The density of states near the Fermi level, maximum atomic spin moment and degree of spin polarisation near the Fermi level given here for 11 crystals of space group Pm were obtained by calculation, with PBE as the method and SIESTA 5.4.2 as the code. These calculations start from structures relaxed in a preceding step with PBEsol. The mean atomic mass listed here is derived from the formula, not computed by the workflow.

| crystal | mean atomic mass (u) | DOS within 0.2 eV of the Fermi level (states/eV per atom) | max. spin moment of an atom (μB) | degree of spin polarisation (%) |
|---|---|---|---|---|
| Al5CoCuIrRu2 | 65 | 0.31 | 0.2 | 1.1 |
| Al5CoCuPt2Ir | 84 | 0.32 | 0.5 | 2.4 |
| Al5CoNi2CuIr | 57 | 0.36 | 0.3 | 0.4 |
| V3AlO6 | 28 | 0.49 | 2.1 | 67.2 |
| CoPt5Si2Ge | 129 | 0.52 | 0.5 | 36.8 |
| Co2Ru2Si3Ge | 60 | 0.64 | 0.5 | 2.5 |
| CoIr5Si2Ge | 128 | 0.76 | 0.9 | 1.1 |
| V3Ni4Si | 52 | 0.97 | 0.9 | 4.9 |
| CoPd | 83 | 1.01 | 1.9 | 72.6 |
| CoNiPdPt | 105 | 1.22 | 1.9 | 67.2 |
| Ni4Pd3Si | 73 | 1.25 | 0.4 | 42.1 |

The two properties tend to move together: where the maximum atomic spin moment is larger, the degree of spin polarisation near the Fermi level is usually higher too. One exception is CoIr5Si2Ge compared with Ni4Pd3Si. Although the maximum atomic spin moment of CoIr5Si2Ge is larger, at 0.9 μB against 0.4 μB, its degree of spin polarisation near the Fermi level of 1.1 % is lower than the 42.1 % of Ni4Pd3Si. The largest maximum atomic spin moment in this set belongs to V3AlO6 (2.1 μB), and the smallest maximum atomic spin moment belongs to Al5CoCuIrRu2 (0.2 μB).